The table lists the net spin moments per atom of 18 crystals that contain chromium, calculated with PBE in Quantum ESPRESSO. We take the crystal structures from an earlier relaxation with PBEsol. The formula alone fixes the mean atomic mass, so it is not a calculated result.

| crystal | structure | net moment per atom (μB) | mean atomic mass (u) |
|---|---|---|---|
| CrCoBi2O6 | P4mm | 0.29 | 62.5 |
| ZrHf2Cr3N6 | Amm2 | 0.65 | 57.4 |
| MnCrNi2As2 | Pm | 0.78 | 62.4 |
| CrNiAs | Pmm2 | 0.77 | 61.9 |
| CrP | P6_3/mmc | 0.75 | 41.5 |
| Zr3HfCr2N6 | P-62m | 0.21 | 53.3 |
| VCrWO6 | P-42_1m | 0.55 | 42.5 |
| HfCrAgS4 | P2/m | 0.43 | 66.7 |
| Cr4AlN3 | P6_3/mmc | 0.81 | 34.6 |
| Cr2FeO4 | spinel | 0.29 | 32.0 |
| CrFeAs2 | Pmc2_1 | 0.55 | 64.4 |
| CrFe2B3 | Amm2 | 0.61 | 32.7 |
| Cs2CrCl4 | I4/mmm | 0.57 | 65.7 |
| CrMo2N3 | R-3 | 0.15 | 47.7 |
| TiCrCN | Cm | 0.00 | 31.5 |
| ScCrH2 | Pmmm | 0.55 | 24.7 |
| TaCrN2 | P-6 | 0.28 | 65.2 |
| Ta3Nb2CrN6 | P3 | 0.10 | 72.1 |

The net spin moment per atom peaks at 0.81 μB for Cr4AlN3 and bottoms out at 0.00 μB for TiCrCN. Knowing the mean atomic mass tells us little about the net spin moment per atom here. The 3 crystals that contain arsenic have a mean net spin moment per atom of 0.70 μB, the others one of 0.42 μB.